Computed values of density of states near the Fermi level and mean nearest-neighbour distance for crystals of three elements

The table lists the density of states near the Fermi level and mean nearest-neighbour distance of 8 crystals of three elements, calculated with PBEsol in Quantum ESPRESSO. The mean atomic mass is determined by the formula and requires no calculation.

| crystal | structure | DOS within 0.2 eV of the Fermi level (states/eV per atom) | mean atomic mass (u) | mean nearest-neighbour distance (Å) |
|---|---|---|---|---|
| Ba3Al2In2 | Immm | 1.1 | 99.4 | 3.08 |
| Sc3Se3N | P-62m | 0.1 | 55.1 | 2.31 |
| LaRu3As2 | P6/mmm | 0.7 | 98.7 | 2.60 |
| ScGa3B3 | R3m | 0.4 | 40.9 | 1.94 |
| RbHgH3 | cubic perovskite | 0.1 | 57.8 | 2.23 |
| TiTaRu2 | Pmma | 0.7 | 107.7 | 2.63 |
| TaSiGe | P4/nmm | 0.4 | 93.9 | 2.60 |
| Pt6Si2Ge | P-62m | 0.2 | 144.4 | 2.43 |

Where the density of states near the Fermi level is higher, the mean nearest-neighbour distance is mostly larger too. Contrary to this tendency, the mean nearest-neighbour distance of ScGa3B3 (1.94 Å) is smaller than that of Sc3Se3N (2.31 Å), even though the density of states near the Fermi level of ScGa3B3 (0.4 states/eV per atom) is higher than that of Sc3Se3N (0.1 states/eV per atom).